**Comparing crystals that contain nitrogen by median optical transition energy and reflectance at 589 nm**

Using r2SCAN (shifted to the DD-RSH-CAM gap) in VASP, we calculated the median optical transition energy and reflectance at 589 nm of 8 crystals that contain nitrogen, and the results are collected in the table below. The mean atomic mass is given by the formula of each crystal, not by the calculations.

```
crystal	structure	mean atomic mass (u)	median optical transition energy (eV)	reflectance at 589 nm (%)
ScN	zinc blende	29	7.516	17.04
Sc3Ga5N8	I-4m2	37	7.714	16.66
GaN	zinc blende	42	9.654	14.47
Si2PN3	P2_1	22	7.803	19.90
ZnSiN2	Pna2_1	30	11.406	11.86
BaHfN2O8	P-3m1	39	14.461	6.09
Si5SnN8	Pm	27	12.073	10.27
Ge2PN3	P2_1	36	5.831	27.54
```

On the whole, crystals with a higher median optical transition energy have a lower reflectance at 589 nm, though the rule is not strict. The trend is not without exceptions. The median optical transition energy of Si2PN3 is higher than that of ScN, 7.803 eV compared with 7.516 eV, but the reflectance at 589 nm of Si2PN3 is higher: 19.90 % against 17.04 %.